Films that contain zirconium: work function and density of states near the Fermi level

Using r2SCAN as implemented in VASP, the work function and density of states near the Fermi level were computed for 9 films that contain zirconium. The table summarizes these values. Before these calculations, the structures had been relaxed with PBEsol.

| crystal | crystal structure | film | work function (eV) | DOS within 0.2 eV of the Fermi level (states/eV per atom) |
|---|---|---|---|---|
| ZrHfNbN3(110) | I4mm | 8.9 Å | 2.34 | 0.3 |
| Zr2AlN3(001) | I4/mmm | 6.7 Å | 2.79 | 0.3 |
| Zr2HfTiN2(010) | Amm2 | 7.6 Å | 3.27 | 0.7 |
| ZrHf(11-20) | WC type | 4.8 Å | 3.28 | 1.0 |
| ZrAg(001) | P4/nmm | 19.6 Å | 4.03 | 0.9 |
| ZrHfC2(110) | P4/mmm | 9.3 Å | 4.05 | 0.1 |
| ZrTiNiSi3(010) | Amm2 | 7.4 Å | 4.37 | 0.6 |
| ZrVP(100) | Pnma | 13.1 Å | 4.59 | 0.6 |
| ZrTaIr2Si2(100) | Pmn2_1 | 5.8 Å | 4.61 | 0.8 |

Of all the entries, ZrHfC2(110) shows the lowest density of states near the Fermi level and ZrHf(11-20) the highest, with values of 0.1 states/eV per atom and 1.0 states/eV per atom respectively. Sorting the crystals by density of states near the Fermi level reveals no consistent pattern in their work function.